Aluminium-doped crystals compared by density of states near the Fermi level and substitution energy

Calculations with r2SCAN in GPAW supplied the density of states near the Fermi level and substitution energy shown for the 12 aluminium-doped crystals in this table.

```
crystal     crystal structure                      defect  DOS within 0.4 eV of the Fermi level (states/eV per atom)  substitution energy (eV)
Nb                        bcc  Al-doped, cell of 32 atoms                                                      1.281                     −0.87
Mo3Si                   Fm-3m  Al-doped, cell of 32 atoms                                                      0.701                      0.14
Rh2Bi            antifluorite  Al-doped, cell of 24 atoms                                                      0.617                     −1.10
CaHg                CsCl type  Al-doped, cell of 32 atoms                                                      0.559                      0.82
Nb2Cd3P4                P-43m  Al-doped, cell of 36 atoms                                                      0.546                     −0.95
RhO2                 P4_2/mnm  Al-doped, cell of 24 atoms                                                      0.524                     −5.24
GaMo3                   Pm-3n  Al-doped, cell of 32 atoms                                                      0.425                     −0.26
Ca3Rh4Sn13              Pm-3n  Al-doped, cell of 40 atoms                                                      0.365                      0.30
Zr3TiSi4                   Pm  Al-doped, cell of 32 atoms                                                      0.335                      0.72
WSi2                   I4/mmm  Al-doped, cell of 27 atoms                                                      0.155                      3.40
Si3C                      R3m  Al-doped, cell of 28 atoms                                                      0.129                     −1.51
SiSnC2                    R3m  Al-doped, cell of 28 atoms                                                      0.103                     −1.85
```

Of the crystals in the table, Al-doped Nb has the highest density of states near the Fermi level, at 1.281 states/eV per atom, and Al-doped SiSnC2 has the lowest, at 0.103 states/eV per atom. Whatever the substitution energy, the density of states near the Fermi level varies without any evident dependence on it in this set. The 5 crystals that contain silicon have a mean density of states near the Fermi level of 0.285 states/eV per atom, while the remaining ones average 0.617 states/eV per atom.

Defects here carry no charge, and their energies are taken relative to the pure elements with which atoms are exchanged.